### Calculated defect formation energy, outward shift of the neighbours and maximum gap near the Fermi level of point defects in crystals that contain selenium

The table below gives the defect formation energy, outward shift of the neighbours and maximum gap near the Fermi level of 14 point defects in crystals that contain selenium. All values were calculated with r2SCAN+D3(BJ) in VASP.

```
crystal	crystal structure	defect	defect formation energy (eV)	mean outward shift of neighbours (Å)	max. gap near the Fermi level (eV)
ScSb3Te4Se2	Pm	Sb vacancy (site 2 of 3), cell of 29 atoms	1.72	0.1	0.78
In4Se3S	P3m1	Se-on-S antisite, cell of 32 atoms	0.13	0.0	0.95
ZrSnSeS3	P3m1	S vacancy (site 2 of 3), cell of 23 atoms	2.07	0.0	0.70
WMo3SeS7	Cm	Se-on-S antisite (site 7 of 7), cell of 24 atoms	0.52	0.0	0.97
ZrSeS	P3m1	S-on-Se antisite, cell of 27 atoms	-0.42	0.0	0.98
W3MoSe5S3	P3m1	S vacancy (site 3 of 3), cell of 35 atoms	3.82	0.0	0.23
Mo2Se3S	P-6m2	Se vacancy (site 1 of 3), cell of 35 atoms	3.03	0.0	0.32
WMo3Se2S6	Pmm2	S vacancy (next to 1 Mo and 2 W), cell of 23 atoms	3.63	0.0	0.34
HfSnSe4	P-3m1	Sn vacancy, cell of 23 atoms	3.12	0.0	0.64
W4SeS7	Cm	S vacancy (site 5 of 7), cell of 23 atoms	3.50	0.0	0.63
WSeS	P-6m2	S vacancy (site 1 of 2), cell of 47 atoms	3.74	0.0	0.44
WMoSe3S	P3m1	Se vacancy (site 2 of 3), cell of 23 atoms	3.15	-0.1	0.69
WMoTeSe3	P3m1	Se vacancy (site 6 of 6), cell of 35 atoms	3.35	-0.1	0.31
Sb8Se5S7	Pm	Se vacancy (site 3 of 5), cell of 39 atoms	1.60	-0.2	1.12
```

In most cases, the crystals with a larger maximum gap near the Fermi level are those with a lower defect formation energy. Compare the S vacancy in W4SeS7 with the Se vacancy in Mo2Se3S. The maximum gap near the Fermi level of the S vacancy in W4SeS7 is larger (0.63 eV against 0.32 eV), while its defect formation energy is higher (3.50 eV against 3.03 eV), contrary to the tendency. The 6 crystals that contain molybdenum have a mean maximum gap near the Fermi level of 0.48 eV. For the others, the mean is 0.78 eV.

The defect energies refer to neutral defects, with atoms exchanged with the pure elements.